Volume per atom, density and band gap of crystals of space group P2_1/c that contain oxygen

Below are volume per atom, density and band gap of 11 crystals of space group P2_1/c that contain oxygen. All values were calculated in the unnamed code with r2SCAN+D3(BJ)-ATM.

| crystal | volume per atom (Å³) | density (g/cm³) | band gap (eV) |
|---|---|---|---|
| NbSbO4 | 13.81 | 5.58 | 2.53 |
| ZrO2 | 11.72 | 5.82 | 4.16 |
| HfO2 | 11.47 | 10.16 | 4.60 |
| HfTiO4 | 11.40 | 7.05 | 2.56 |
| TaNO | 10.62 | 11.00 | 2.34 |
| TaIrO4 | 10.22 | 11.84 | 0.58 |
| H3C8NOF2 | 10.11 | 1.83 | 1.11 |
| H3C4O | 10.02 | 1.39 | 2.95 |
| TiO2 | 9.60 | 4.61 | 2.68 |
| VO2 | 9.08 | 5.06 | 0.00 |
| SiGeO4 | 8.48 | 5.38 | 4.05 |

At 4.60 eV, the band gap of HfO2 is the largest band gap in the table. At 0.00 eV, that of VO2 is the smallest band gap. Volume per atom and band gap show no clear relation in this table. With volume per atom values of 10.22 Å³ and 10.02 Å³, TaIrO4 and H3C4O are close, yet their band gap differs clearly: 0.58 eV against 2.95 eV.